### Films that contain antimony: work function and maximum atomic spin moment

The table lists work function and maximum atomic spin moment for 10 films that contain antimony. All values were calculated with LDA in SIESTA. The crystal structures had been relaxed with a different method, PBEsol, before these calculations.

| crystal | crystal structure | film | work function (eV) | max. spin moment of an atom (μB) |
|---|---|---|---|---|
| CrSb2(010) | Pnnm | 16.9 Å | 4.7 | 3.35 |
| Co2Sb(100) | P4/nmm | 9.3 Å | 4.6 | 1.48 |
| Mn3Sb2P(10-10) | – | 10 Å, P at the surface | 4.8 | 3.15 |
| MnSb(10-10) | – | 10 Å, Sb at the surface | 4.7 | 3.27 |
| Fe2Sb3P(010) | – | 13 Å, P at the surface | 4.8 | 0.66 |
| Mn2Sb(100) | P4/nmm | 5.8 Å | 4.2 | 3.94 |
| MnNiSb(110) | half-Heusler | 8.2 Å | 4.4 | 3.97 |
| Mn3Sb2As(10-10) | – | 10 Å, As at the surface | 4.8 | 3.27 |
| CaMn2Sb2(11-20) | P-3m1 | 8.3 Å | 3.9 | 3.61 |
| Fe2Sb3As(010) | – | 13 Å, As at the surface | 4.8 | 0.96 |

A larger work function mostly goes with a smaller maximum atomic spin moment here. Compare Mn3Sb2As(10-10) (work function 4.8 eV, maximum atomic spin moment 3.27 μB) with Co2Sb(100) (work function 4.6 eV, maximum atomic spin moment 1.48 μB). Mn3Sb2As(10-10) has the larger work function, yet the larger maximum atomic spin moment.